### Computed formation energy, mean nearest-neighbour distance and density of crystals that contain palladium

We calculated formation energy, mean nearest-neighbour distance and density for 14 crystals that contain palladium. The method was mBEEF. The program was VASP. The results are listed below.

| crystal | structure | formation energy (eV/atom) | mean nearest-neighbour distance (Å) | density (g/cm³) |
|---|---|---|---|---|
| Cr2Pd3Pt5 | Pm | -0.20 | 2.71 | 16.064 |
| In2Au2Pd | P-3m1 | -0.33 | 2.74 | 12.067 |
| InPd3 | Cu3Au type | -0.47 | 2.82 | 11.395 |
| AgPd | Pmmn | -0.03 | 2.77 | 11.105 |
| Cu3Pd | P6_3/mmc | -0.10 | 2.55 | 10.054 |
| PdGe | Pnma | -0.58 | 2.48 | 9.435 |
| In7Pd3 | Im-3m | -0.48 | 2.78 | 8.800 |
| Pd3Sn7 | Im-3m | -0.31 | 2.80 | 8.609 |
| Ba2ZrPdO6 | Fm-3m | -2.67 | 2.20 | 6.843 |
| ScPdAs | half-Heusler | -1.17 | 2.64 | 6.668 |
| BaSrZrPdO6 | F-43m | -2.67 | 2.18 | 6.407 |
| Al3Pd2 | P-3m1 | -0.94 | 2.52 | 6.231 |
| Sr2ZrPdO6 | Fm-3m | -2.67 | 2.16 | 5.952 |
| ScPdP | half-Heusler | -1.10 | 2.59 | 5.675 |

A larger mean nearest-neighbour distance tends to go with a higher formation energy. Compare In7Pd3 with Cu3Pd. The mean nearest-neighbour distance of In7Pd3, 2.78 Å, is larger than the 2.55 Å of Cu3Pd. The formation energy of In7Pd3, -0.48 eV/atom, is lower than the -0.10 eV/atom of Cu3Pd. This goes against the tendency.